None of the values in this table are measured. The density of states near the Fermi level, mean nearest-neighbour distance and surface energy of these 9 films with (001) faces come from PBEsol calculations carried out in GPAW 26.7.0.

| crystal | crystal structure | film | DOS within 0.2 eV of the Fermi level (states/eV per atom) | mean nearest-neighbour distance (Å) | surface energy (J/m²) |
|---|---|---|---|---|---|
| Ni(001) | fcc | 3.5 Å | 1.689 | 2.37 | 2.60 |
| MnSe(001) | rock salt | 10.5 Å | 0.591 | 2.58 | 0.40 |
| Ag(001) | fcc | 10.1 Å | 0.259 | 2.84 | 1.10 |
| W(001) | bcc | 6.3 Å | 1.200 | 2.61 | 4.35 |
| Ga(001) | Cmce | 11.2 Å | 0.265 | 2.50 | 0.73 |
| Al4Ga(001) | C2/m | 6.1 Å | 0.435 | 2.79 | 1.06 |
| In(001) | I4/mmm | 15.7 Å | 0.472 | 3.25 | 0.51 |
| BaSi(001) | Cmcm | 8.2 Å | 0.887 | 2.86 | 0.66 |
| PdSeS(001) | P2_1/c | 11.6 Å | 0.277 | 2.27 | 0.61 |

The highest surface energy in the table belongs to W(001), at 4.35 J/m², and the lowest to MnSe(001), at 0.40 J/m². If you look for a link between surface energy and density of states near the Fermi level in these data, you will not find a clear one.